For 12 films with (010) faces, mean nearest-neighbour distance and surface energy were computed. The method was SevenNet-0, and the program was SevenNet 0.13.0. The table shows the results.

<table>
<tr><th>crystal</th><th>crystal structure</th><th>film</th><th>mean nearest-neighbour distance (Å)</th><th>surface energy (J/m²)</th></tr>
<tr><td>TaNbAl6(010)</td><td>C2/m</td><td>3.8 Å</td><td>2.7576</td><td>1.8</td></tr>
<tr><td>NbWSi4(010)</td><td>Cmmm</td><td>4.0 Å</td><td>2.6034</td><td>1.5</td></tr>
<tr><td>Pd2SiGe(010)</td><td>Pmc2_1</td><td>12.3 Å</td><td>2.4542</td><td>1.2</td></tr>
<tr><td>Fe3Co(010)</td><td>Cmmm</td><td>8.1 Å</td><td>2.4111</td><td>1.6</td></tr>
<tr><td>V3Mn(010)</td><td>Cmmm</td><td>4.2 Å</td><td>2.3639</td><td>3.2</td></tr>
<tr><td>PdPtSi2(010)</td><td>Pmc2_1</td><td>6.1 Å</td><td>2.3527</td><td>1.3</td></tr>
<tr><td>Co2Pd4Si3(010)</td><td>Amm2</td><td>10.3 Å</td><td>2.3500</td><td>1.7</td></tr>
<tr><td>NiPtSi2(010)</td><td>Pmc2_1</td><td>11.5 Å</td><td>2.3372</td><td>1.6</td></tr>
<tr><td>ZnAsS(010)</td><td>Pnma</td><td>5.5 Å</td><td>2.3254</td><td>0.3</td></tr>
<tr><td>Sc2AlIn2N5(010)</td><td>Imm2</td><td>4.5 Å</td><td>2.1490</td><td>0.7</td></tr>
<tr><td>SiGeC(010)</td><td>C2/m</td><td>6.9 Å</td><td>1.7722</td><td>0.5</td></tr>
<tr><td>PbSO3(010)</td><td>P2_1/m</td><td>8.1 Å</td><td>1.7474</td><td>0.3</td></tr>
</table>

The mean nearest-neighbour distance is largest for TaNbAl6(010) (2.7576 Å) and smallest for PbSO3(010) (1.7474 Å). Sorted by mean nearest-neighbour distance, the crystals show a mostly rising surface energy. A crystal with a larger mean nearest-neighbour distance usually has a higher surface energy. Pd2SiGe(010) does not follow this. Its mean nearest-neighbour distance is larger than that of Co2Pd4Si3(010), 2.4542 Å against 2.3500 Å. Yet its surface energy is lower: 1.2 J/m² against 1.7 J/m².